The table below lists the gap between filled and empty levels and defect formation energy of 17 point defects in crystals that contain selenium, calculated with PBE in VASP 6.6.1.

| crystal | crystal structure | defect | gap between filled and empty levels (eV) | defect formation energy (eV) |
|---|---|---|---|---|
| GeBi2Te2Se2 | – | Ge vacancy, sheet, cell of 27 atoms | 0.0 | 1.4 |
| Zn7HgSe2S6 | Cm | Zn vacancy (site 5 of 7), cell of 31 atoms | 0.0 | 3.3 |
| InCuSe2 | P3m1 | H interstitial, cell of 37 atoms | 0.0 | 0.6 |
| HgCdSe2 | R3m | Cd-on-Hg antisite, cell of 28 atoms | 0.0 | -0.8 |
| MgSn2Se2S | P-3m1 | Sn-on-S antisite, cell of 24 atoms | 0.0 | 2.2 |
| Bi2Sb2Te2SeS3 | – | S-on-Sb antisite (3-fold site), sheet, cell of 20 atoms | 0.0 | 1.2 |
| MgPb2SeS2 | Immm | Pb vacancy, cell of 29 atoms | 0.0 | 1.9 |
| Tl3AsSe2S | Cm | As vacancy, cell of 27 atoms | 0.0 | 1.7 |
| Hg2SeS | P3m1 | Se vacancy, cell of 35 atoms | 0.0 | 1.9 |
| Cd2HgSeS2 | P3m1 | Hg-on-Se antisite, +1.6% biaxial strain in the (0001) plane, cell of 24 atoms | 0.2 | 1.9 |
| Zn5Se4S | R3m | Zn interstitial, cell of 31 atoms | 0.4 | 2.7 |
| Cd5TeSe4 | R3m | Se vacancy (site 1 of 4), cell of 29 atoms | 0.5 | 2.7 |
| Cd5Se2S3 | R3m | S interstitial, cell of 31 atoms | 0.5 | 1.4 |
| MgCd4Se5 | R3m | Se vacancy (site 1 of 5), cell of 29 atoms | 1.0 | 2.9 |
| MgZnCd2Se4 | I-4 | Mg-on-Zn antisite, cell of 32 atoms | 1.2 | -1.1 |
| Zn2SeS | R3m | S-on-Se antisite, cell of 28 atoms | 1.4 | -0.2 |
| Ga2SeS | – | S-on-Se antisite, sheet, cell of 48 atoms | 1.8 | -0.1 |

There is no evident relation in this table between the gap between filled and empty levels of a crystal and its defect formation energy. Among these crystals, the defect formation energy is highest for the Zn vacancy in Zn7HgSe2S6 (3.3 eV) and lowest for the Mg-on-Zn antisite in MgZnCd2Se4 (-1.1 eV). The defect energies refer to neutral defects, with atoms exchanged with the pure elements.